This table reports calculated volume per atom, density and formation energy for 6 crystals of four elements. All values come from PBE+D3(BJ) calculations performed in VASP.

| crystal | volume per atom (Å³) | density (g/cm³) | formation energy (eV/atom) |
|---|---|---|---|
| ZrAg2WS4 (P3m1) | 18.164 | 7.1 | -0.71 |
| TiReTeS3 (P3m1) | 19.658 | 6.4 | -0.64 |
| VAsTe2Se2 (P2/m) | 23.461 | 6.4 | -0.23 |
| AlGaTeSe2 (R3m) | 22.773 | 5.6 | -0.49 |
| Al2Ga5InTe8 (P3m1) | 30.662 | 5.2 | -0.29 |
| GeSn3Se4S4 (P3m1) | 23.220 | 5.2 | -0.37 |

An inverse relation between volume per atom and density is apparent. Crystals whose volume per atom is larger generally have a lower density, though not in every case. An exception is VAsTe2Se2. Its volume per atom (23.461 Å³) is larger than that of AlGaTeSe2 (22.773 Å³), yet its density, 6.4 g/cm³, is higher than the 5.6 g/cm³ of AlGaTeSe2. Although VAsTe2Se2 has the larger volume per atom, it is the denser of the two. This follows from the mean atomic mass, which is 89.8 u for VAsTe2Se2 against 76.4 u for AlGaTeSe2.